**Calculated Poisson's ratio, Young's modulus and density of states near the Fermi level of crystals of space group Pm-3m**

Below are Poisson's ratio, Young's modulus and density of states near the Fermi level of 12 crystals of space group Pm-3m, calculated with PBE using SIESTA. The column of mean atomic mass is taken from the formulas alone.

| crystal | Poisson's ratio | Young's modulus (GPa) | mean atomic mass (u) | DOS within 0.2 eV of the Fermi level (states/eV per atom) |
|---|---|---|---|---|
| Mg3GaN | 0.21 | 125.34 | 31.3 | 0.31 |
| Sc3InB | 0.21 | 137.16 | 52.1 | 0.95 |
| Sc3SnN | 0.21 | 184.34 | 53.5 | 0.61 |
| Mg3GaC | 0.22 | 106.31 | 30.9 | 0.34 |
| Hf4CN3 | 0.22 | 435.31 | 96.0 | 0.27 |
| La3InC | 0.23 | 91.86 | 108.7 | 0.73 |
| La3AlN | 0.23 | 108.01 | 91.5 | 0.52 |
| La3AlC | 0.24 | 88.68 | 91.1 | 0.79 |
| La3AlP | 0.25 | 71.18 | 94.9 | 0.65 |
| Mg3GaP | 0.30 | 49.42 | 34.7 | 0.55 |
| Mg3GaAs | 0.33 | 34.82 | 43.5 | 0.60 |
| GaBi3Br3 | 0.39 | 24.39 | 133.8 | 0.45 |

On the whole, Poisson's ratio runs against Young's modulus: where the Young's modulus is higher, the Poisson's ratio tends to be lower. Compare Hf4CN3 with Mg3GaN. Hf4CN3 has the higher Young's modulus, 435.31 GPa against 125.34 GPa, and still its Poisson's ratio of 0.22 is higher than the 0.21 of Mg3GaN.